Mean nearest-neighbour distance and surface energy in films that contain vanadium

Below are 11 films that contain vanadium. For each, the table gives mean nearest-neighbour distance and surface energy, calculated with PET-OMat-S in UPET.

```
crystal,crystal structure,film,mean nearest-neighbour distance (Å),surface energy (J/m²)
VPd3(100),I4/mmm,5.7 Å,2.68,1.8
TaV2W3(010),Cmmm,8.9 Å,2.66,2.8
Nb2VSi6(001),C222,19.5 Å,2.53,1.9
TiVSi2Ge2(100),C2,8.3 Å,2.51,1.5
VCo3(100),I4/mmm,6.9 Å,2.43,2.9
V2MnCoSb2(11-20),R3m,4.1 Å,2.35,1.4
Ta2VC3(001),Immm,4.6 Å,2.15,3.1
Nb5VN3(010),Cm,18.2 Å,2.09,2.4
HfVO4(010),Cmmm,6.6 Å,1.93,0.7
VCr3B3C(010),Amm2,5.9 Å,1.90,3.5
TiVO4(010),Cmmm,6.6 Å,1.86,0.4
```

The largest mean nearest-neighbour distance belongs to VPd3(100) (2.68 Å). The smallest mean nearest-neighbour distance belongs to TiVO4(010) (1.86 Å). Compare surface energy with mean nearest-neighbour distance. No clear pattern emerges in this table.